Minimum direct gaps across crystals that contain lithium

We calculated minimum direct gaps for 9 crystals that contain lithium with AM05, using Quantum ESPRESSO. The table gives the results. Before the calculations, each structure was relaxed with PBE. Mean atomic masses follow from the chemical formulas and are not results of the calculations.

| crystal | mean atomic mass (u) | minimum direct gap (eV) |
|---|---|---|
| LiBiO2 (R-3m) | 62 | 1.38 |
| KLiTa2O6 (R3) | 50 | 2.68 |
| NaLiI6O16 (P-4) | 44 | 3.09 |
| Li2NbBiO6 (Amm2) | 41 | 0.38 |
| Li2TaNbO6 (Amm2) | 38 | 3.41 |
| LiAgSO4 (P6_3) | 30 | 2.75 |
| KLiSO4 (P6_3) | 20 | 5.52 |
| NaLiSO4 (P6_3) | 18 | 5.09 |
| NaLiB2O4 (I-4) | 14 | 6.75 |

The largest minimum direct gap is found for NaLiB2O4 and the smallest minimum direct gap for Li2NbBiO6, at 6.75 eV and 0.38 eV. Where the minimum direct gap is larger, the mean atomic mass is mostly lower. The trend does not hold for KLiTa2O6 and Li2NbBiO6. With 2.68 eV against 0.38 eV, the minimum direct gap of KLiTa2O6 is larger, while its mean atomic mass, 50 u against 41 u, is higher. Of the crystals listed, 3 contain sodium. Their mean minimum direct gap is 4.98 eV, compared with 2.69 eV for the others.